The data set covers 17 crystals that contain carbon. Their basal-plane Drude plasma energy, product of resistivity and mean free path and density of states near the Fermi level are computed values, from r2SCAN calculations run in the unnamed code. Please note that the mean atomic mass is fixed by the formula alone and is not one of the calculated quantities.

```
crystal   structure  basal-plane Drude plasma energy (eV)  mean atomic mass (u)  resistivity × mean free path (×10⁻¹⁶ Ω m²)  DOS within 0.2 eV of the Fermi level (states/eV per atom)
TaC         WC type                                  6.00                  96.5                                        7.11                                                        0.8
VWC           I-4m2                                  4.57                  82.3                                       10.84                                                        0.7
ZrV2C3       I4/mmm                                  4.79                  38.2                                        8.67                                                        0.6
TaVC2         P-3m1                                  3.92                  64.0                                       10.44                                                        0.5
Nb2VCN2      I4/mmm                                  8.44                  46.1                                        6.89                                                        0.5
HfMoC          P3m1                                  1.90                  95.5                                       32.19                                                        0.5
Zr2BC         P-3m1                                  3.87                  51.3                                       12.08                                                        0.4
TaSiC2        P-6m2                                  6.22                  58.3                                        8.96                                                        0.4
TiNb2CN2     I4/mmm                                  8.82                  45.6                                        7.68                                                        0.3
NbW2CN2        P3m1                                  4.65                  83.4                                       12.84                                                        0.3
HfVMoC2         R3m                                  3.96                  69.9                                       17.15                                                        0.3
Sc2PC2       I4/mmm                                  4.03                  29.0                                       15.74                                                        0.3
Hf2InC         R-3m                                  5.00                 121.0                                       20.07                                                        0.2
Hf3C2N       I4/mmm                                  5.86                  95.6                                       13.68                                                        0.2
VWCN           P3m1                                  2.01                  65.2                                       40.60                                                        0.2
Hf2TiC3      I4/mmm                                  3.27                  73.5                                       28.99                                                        0.1
ZrHf2C3       P-3m1                                  3.54                  80.7                                       28.84                                                        0.1
```

There is a broad tendency for a higher basal-plane Drude plasma energy to go with a smaller product of resistivity and mean free path. Hf2InC and TaVC2 go against this tendency. The basal-plane Drude plasma energy of Hf2InC is higher (5.00 eV compared with 3.92 eV), but its product of resistivity and mean free path, at 20.07 ×10⁻¹⁶ Ω m², is larger than the 10.44 ×10⁻¹⁶ Ω m² of TaVC2.

The mean product of resistivity and mean free path is 23.49 ×10⁻¹⁶ Ω m² for the 6 crystals that contain hafnium and 12.90 ×10⁻¹⁶ Ω m² for those that do not. The values of product of resistivity and mean free path span from 6.89 ×10⁻¹⁶ Ω m² (Nb2VCN2) up to 40.60 ×10⁻¹⁶ Ω m² (VWCN).